The table lists minimum direct gaps for 15 crystals that contain selenium, calculated with HSE06@PBE in GPAW. The geometries are those relaxed beforehand with PBE. The formula alone fixes the mean atomic mass, so no calculation enters that column.

```
crystal       structure  minimum direct gap (eV)  mean atomic mass (u)
Pb6Te5Se           C2/m                     1.08                   163
ZrSe2             I-42d                     3.03                    83
Cd3HgSe2S2           Cm                     1.08                    95
NbTl3Se4          I-43m                     2.95                   128
Li4Y3GaSe8          R3m                     1.51                    62
Mg3Se2S           P-6m2                     2.75                    44
Na2Li2TeSe3        P3m1                     0.77                    53
MgZnCd2Se4           Pm                     1.81                    79
Mg2HgTe2Se        I-4m2                     1.44                    97
AlInHgTe2Se2         C2                     1.43                   108
NaLiTa2Se6           R3                     1.41                    87
MgCd2Se3          I-4m2                     1.88                    81
In8TeSeS6            Cm                     2.10                    82
Na3SbSe3          P2_13                     2.77                    61
Ge2TeSe            R-3m                     0.61                    88
```

The minimum direct gap ranges from 0.61 eV for Ge2TeSe to 3.03 eV for ZrSe2. Knowing the mean atomic mass of a crystal here says little about its minimum direct gap. The mean minimum direct gap is 1.24 eV for the 6 crystals that contain tellurium and 2.13 eV for all others. The mean atomic mass hardly separates Li4Y3GaSe8 (62 u) from Na3SbSe3 (61 u), yet the minimum direct gap does: 1.51 eV for the first, 2.77 eV for the second.